This entry holds the volume per atom and density of 10 crystals that contain caesium, as calculated with CHGNet 0.3.0+D3(BJ) in the chgnet package. The mean atomic mass is fixed by the formula and is not an output of the calculations.

```
crystal     structure  volume per atom (Å³)  density (g/cm³)  mean atomic mass (u)
Cs2InAuBr6      Fm-3m                 33.46            5.245                105.70
Cs2LiMoF6       Fm-3m                 16.73            4.790                 48.27
Cs2AgBiCl6      Fm-3m                 31.22            4.231                 79.54
CsNaF2           R-3m                 19.31            4.169                 48.47
Cs2InSbBr6      Fm-3m                 39.13            4.166                 98.18
Cs4HBr2F         Cmmm                 36.35            4.062                 88.93
Cs2ScAgCl6      Fm-3m                 28.49            3.680                 63.13
Cs2NaInCl6      Fm-3m                 29.60            3.457                 61.63
Cs2NaLaCl6      Fm-3m                 33.10            3.213                 64.04
Cs2NaYCl6       Fm-3m                 30.81            3.182                 59.04
```

On the whole, the volume per atom rises with the mean atomic mass: where the mean atomic mass is higher, the volume per atom is mostly larger too. For Cs2ScAgCl6 and Cs2NaYCl6 the order is different: Cs2ScAgCl6 has the higher mean atomic mass (63.13 u versus 59.04 u), while its volume per atom (28.49 Å³) is smaller than that of Cs2NaYCl6 (30.81 Å³).